## Calculated effective hole mass and mean nearest-neighbour distance of crystals that contain gallium

The table lists the effective hole mass and mean nearest-neighbour distance of 11 crystals that contain gallium. All values were calculated with LDA in VASP 6.6.1.

```
crystal	structure	hole mass (mₑ)	mean nearest-neighbour distance (Å)
Ga2AsP	P-4m2	0.15	2.3685
Al2GaAs3	I-4m2	0.18	2.4391
Al2Ga3As3P2	Cm	0.20	2.3723
Al3Ga5As5P3	P3m1	0.20	2.3889
GaInN2	Pmc2_1	0.23	1.9823
GaP	wurtzite	0.26	2.3338
ScAl6Ga3In2P12	P1	0.44	2.3650
Al2Ga2P3N	I-42m	0.56	2.1029
ScGaO3	P6_3/mmc	1.06	1.9502
LuAl2GaO6	R3	1.81	1.9137
ScGaInN3	P2_1	3.54	1.9906
```

The mean nearest-neighbour distance is largest for Al2GaAs3, at 2.4391 Å. It is smallest for LuAl2GaO6, at 1.9137 Å. Crystals with a larger mean nearest-neighbour distance mostly have a smaller effective hole mass. An exception is Al3Ga5As5P3. Its mean nearest-neighbour distance of 2.3889 Å is larger than the 2.3685 Å of Ga2AsP. Its effective hole mass of 0.20 mₑ is larger than the 0.15 mₑ of Ga2AsP. ScAl6Ga3In2P12 likewise goes against the tendency when set beside GaInN2. Its mean nearest-neighbour distance of 2.3650 Å exceeds the 1.9823 Å of GaInN2. However, the effective hole mass of ScAl6Ga3In2P12 is larger: 0.44 mₑ, against 0.23 mₑ for GaInN2. Compare GaInN2 and ScGaInN3. Their mean nearest-neighbour distance is almost equal, at 1.9823 Å and 1.9906 Å. Their effective hole mass differs, at 0.23 mₑ and 3.54 mₑ.